Hafnium-doped crystals that contain titanium: distance to the site's neighbours, change in volume per atom and density of states near the Fermi level

We consider here 11 hafnium-doped crystals that contain titanium, whose distance to the site's neighbours, change in volume per atom and density of states near the Fermi level were computed with PBEsol in VASP and are listed in the table that follows.

```
crystal    crystal structure                                                             defect  mean distance to neighbours (Å)  change in volume (%)  DOS within 0.4 eV of the Fermi level (states/eV per atom)
Ti4Nb3Al9             P4/mmm                                         Hf-doped, cell of 32 atoms                            2.877                 1.011                                                      0.630
ZrTiTa2N4               Pmm2  Hf-doped, −1% biaxial strain in the (001) plane, cell of 32 atoms                            2.207                −0.164                                                      0.356
Ti2CS               P6_3/mmc                                         Hf-doped, cell of 32 atoms                            2.216                 1.397                                                      0.290
TiNi3As4               P-3m1                                         Hf-doped, cell of 32 atoms                            2.694                 1.086                                                      0.493
TiH2                fluorite                                         Hf-doped, cell of 48 atoms                            1.983                 1.465                                                      0.453
TiNbAlC                P-3m1                                         Hf-doped, cell of 32 atoms                            2.197                 1.211                                                      0.347
ZrTiN2                P4/mmm                                         Hf-doped, cell of 32 atoms                            2.226                 1.119                                                      0.380
TiCrB4                P6/mmm                                         Hf-doped, cell of 24 atoms                            2.394                 2.588                                                      0.490
Ti                       hcp                                         Hf-doped, cell of 36 atoms                            2.911                 0.852                                                      1.298
TiAl2               I4_1/amd                                         Hf-doped, cell of 24 atoms                            2.850                 1.490                                                      0.441
ZrTiCN                   R3m                                         Hf-doped, cell of 28 atoms                            2.247                −0.295                                                      0.292
```

Taken as a whole, the table shows the density of states near the Fermi level increasing with the distance to the site's neighbours, albeit not in every case. Compare Hf-doped ZrTiCN with Hf-doped TiH2. With 2.247 Å against 1.983 Å, Hf-doped ZrTiCN has a larger distance to the site's neighbours, yet its density of states near the Fermi level of 0.292 states/eV per atom is lower than the 0.453 states/eV per atom of Hf-doped TiH2.

A similar distance to the site's neighbours does not guarantee a similar density of states near the Fermi level: Hf-doped Ti4Nb3Al9 (2.877 Å) and Hf-doped Ti (2.911 Å) have densities of states near the Fermi level of 0.630 states/eV per atom and 1.298 states/eV per atom respectively. Those crystals that contain carbon, 3 in number, average 0.310 states/eV per atom in density of states near the Fermi level, whereas the rest average 0.568 states/eV per atom.